Net spin moments per atom of crystals of four elements

Table of net spin moments per atom for 6 crystals of four elements. The calculations were done in VASP with BEEF-vdW. Structures come from an earlier relaxation with r2SCAN. The mean atomic mass doesn't depend on the calculations at all. It follows from the formula.

```
crystal            net moment per atom (μB)  mean atomic mass (u)
Fe3Ni7PdPt (Pmmm)                      1.14                 73.32
FeCu3Se2S2 (Cmm2)                      0.38                 58.57
MnCu3Se2S2 (Cmm2)                      0.25                 58.45
La2CoCuO6 (R-3)                        0.20                 49.63
BaSrCo4O6 (C2/m)                       0.52                 46.39
Sr4TiRuO8 (Cmmm)                       0.14                 44.81
```

Fe3Ni7PdPt comes out with the largest net spin moment per atom, 1.14 μB. The smallest net spin moment per atom belongs to Sr4TiRuO8, at 0.14 μB. On the whole, crystals with a larger net spin moment per atom also have a higher mean atomic mass, though not every pair follows this. BaSrCo4O6 and MnCu3Se2S2 don't fit this. The net spin moment per atom of BaSrCo4O6 is larger (0.52 μB vs. 0.25 μB), but its mean atomic mass of 46.39 u is lower than the 58.45 u of MnCu3Se2S2. Mean net spin moment per atom: 0.28 μB for the 3 crystals that contain copper, 0.60 μB for all others.